## Table of band gaps for crystals of space group Pm that contain selenium

Values of band gaps for 7 crystals of space group Pm that contain selenium follow. They were calculated with PBEsol in FLEUR. Before these calculations, each structure was relaxed with PBE. The mean atomic mass requires no calculation, only the formula. Measured band gaps are usually larger than those calculated with PBEsol.

| crystal | mean atomic mass (u) | band gap (eV) |
|---|---|---|
| Cd5HgTe2SeS3 | 99 | 0.0 |
| BeCd2HgSe4 | 94 | 0.4 |
| Ge3SnTe2SeS | 88 | 0.5 |
| ZnCd3TeSeS2 | 84 | 0.4 |
| ZnCd3Se2S2 | 78 | 0.6 |
| ZnBeCd2Se4 | 77 | 0.8 |
| ZnCdSeS | 72 | 0.7 |

Crystals with a larger band gap mostly have a lower mean atomic mass. Compared with ZnCd3TeSeS2, Ge3SnTe2SeS has the larger band gap (0.5 eV against 0.4 eV), yet its mean atomic mass of 88 u is higher than the 84 u of ZnCd3TeSeS2.